# Calculated Fermi velocity, net spin moment per atom, degree of spin polarisation near the Fermi level and density of states near the Fermi level of crystals of space group R3m

For each of 9 crystals of space group R3m, the table gives the Fermi velocity, net spin moment per atom, degree of spin polarisation near the Fermi level and density of states near the Fermi level, computed with PBEsol using the VASP 6.6.1 code.

\begin{tabular}{lrrrr}
\hline
crystal & mean Fermi velocity (×10⁵ m/s) & net moment per atom (μB) & degree of spin polarisation (\%) & DOS within 0.2 eV of the Fermi level (states/eV per atom) \\
\hline
HfFeNO & 1.94 & 0.8 & 100 & 0.509 \\
CrCuS2 & 3.37 & 0.8 & 91 & 0.476 \\
CrCdSe2 & 2.96 & 1.0 & 100 & 0.524 \\
NaCoTeO & 2.33 & 0.5 & 51 & 0.687 \\
HfVN2 & 2.61 & 0.3 & 46 & 0.654 \\
CdFeTeSe & 1.37 & 1.0 & 82 & 1.158 \\
NbCrSiC & 2.62 & 0.1 & 11 & 0.919 \\
CdFeSO & 1.89 & 0.9 & 54 & 0.703 \\
VCrSiC & 2.30 & 0.1 & 6 & 1.081 \\
\hline
\end{tabular}

Where the net spin moment per atom is larger, the degree of spin polarisation near the Fermi level is usually higher as well. The comparison of CdFeTeSe with HfFeNO goes against the trend. With 1.0 μB to 0.8 μB, CdFeTeSe has the larger net spin moment per atom, but with 82 % to 100 %, its degree of spin polarisation near the Fermi level is the lower of the two. Among the 3 crystals that contain cadmium, the mean net spin moment per atom comes to 1.0 μB, whereas the other crystals average 0.4 μB.